**Heat capacity at 300 K, minimum direct gap and Grüneisen parameter of crystals that contain fluorine from calculation**

We calculated the heat capacity at 300 K, minimum direct gap and Grüneisen parameter of 6 crystals that contain fluorine with PBEsol, using VASP 6.6.1, and collect the results in the table below.

| crystal | structure | isobaric heat capacity at 300 K (J/(K·mol of atoms)) | minimum direct gap (eV) | Grüneisen parameter at 300 K |
|---|---|---|---|---|
| CaF2 | Pnma | 22 | 7.67 | 1.6 |
| ZnPdF6 | R-3 | 21 | 1.62 | 0.7 |
| NaF | rock salt | 24 | 6.18 | 1.6 |
| AuF | I4_1/amd | 23 | 0.39 | 0.3 |
| RbZnF3 | cubic perovskite | 23 | 5.10 | 1.6 |
| LiF | rock salt | 21 | 9.09 | 1.7 |

A larger Grüneisen parameter is, for most of the crystals, accompanied by a larger minimum direct gap. Of all entries, the minimum direct gap is largest for LiF, at 9.09 eV, and smallest for AuF, at 0.39 eV.